# Crystals of three elements: effective electron mass, volume per atom and effective hole mass

In this exercise we look at 10 crystals of three elements. Their effective electron mass, volume per atom and effective hole mass were calculated with r2SCAN+D3(BJ), using VASP, and are listed in the table.

| crystal | electron mass (mₑ) | volume per atom (Å³) | hole mass (mₑ) |
|---|---|---|---|
| Hg4Se3S (P-1) | 0.301 | 26.78 | 0.69 |
| Ga2InSe3 (Cm) | 0.134 | 26.15 | 0.27 |
| In4Se3S (P1) | 0.269 | 26.14 | 0.34 |
| Ga4TeSe3 (P-3m1) | 0.149 | 25.94 | 0.31 |
| Sb4Se3S3 (Pmc2_1) | 0.353 | 25.70 | 0.83 |
| GeSn2Se6 (C2/m) | 0.330 | 25.25 | 0.43 |
| HfSeS (P2_1/m) | 0.754 | 23.80 | 0.32 |
| Zr2SeS3 (P-3m1) | 0.523 | 23.48 | 0.73 |
| W2TeS3 (C2/m) | 0.559 | 19.78 | 0.79 |
| B2PN (Cmm2) | 0.416 | 12.86 | 0.50 |

Looking at the volume per atom column, the largest value belongs to Hg4Se3S (26.78 Å³) and the smallest to B2PN (12.86 Å³). In most cases, a crystal with a larger effective electron mass has a smaller volume per atom. The tendency does not hold for HfSeS and B2PN: HfSeS has the larger effective electron mass, 0.754 mₑ against 0.416 mₑ, but a larger volume per atom, 23.80 Å³ against 12.86 Å³. Compare Hg4Se3S and Ga4TeSe3 as well. The effective electron mass of Hg4Se3S (0.301 mₑ) is larger than that of Ga4TeSe3 (0.149 mₑ), while the volume per atom of Hg4Se3S is larger, with 26.78 Å³ against 25.94 Å³.